Point defects in crystals that contain tellurium: maximum shift of a host atom and defect formation energy

The table lists the maximum shift of a host atom and defect formation energy of 9 point defects in crystals that contain tellurium, calculated with r2SCAN+D3(BJ) in VASP 6.6.1.

| crystal | crystal structure | defect | max. shift of a host atom (Å) | defect formation energy (eV) |
|---|---|---|---|---|
| Mo2TeS3 | P3m1 | S vacancy (site 3 of 3), cell of 23 atoms | 0.04 | 3.5 |
| TaMoTeS3 | P3m1 | Te vacancy, cell of 23 atoms | 0.07 | 2.2 |
| Sn2TeS3 | P3m1 | Te-on-Sn antisite (next to 3 S and 3 Te), cell of 24 atoms | 0.08 | 1.2 |
| BiSb3Te3Se3 | R3m | Bi-on-Se antisite (next to 3 Bi and 3 Sb), cell of 30 atoms | 0.14 | 1.9 |
| BiSbTe2Se | R3m | Sb vacancy (site 1 of 2), cell of 29 atoms | 0.23 | 1.8 |
| In2TeSe | P3m1 | Se vacancy (site 1 of 2), cell of 31 atoms | 0.24 | 3.0 |
| ZrPtTeSe3 | P3m1 | Pt vacancy, cell of 23 atoms | 0.82 | 3.0 |
| Hf2TeSe2S | P3m1 | Te interstitial, cell of 25 atoms | 1.39 | 2.7 |
| TiSnTe2S2 | P3m1 | S interstitial, cell of 25 atoms | 2.09 | 0.2 |

For these crystals, maximum shift of a host atom and defect formation energy vary largely independently of one another. Among the crystals listed, the S vacancy in Mo2TeS3 has the highest defect formation energy (3.5 eV) and the S interstitial in TiSnTe2S2 the lowest (0.2 eV).

Only neutral defects are treated here, and the energies assume exchange of atoms with the pure elements.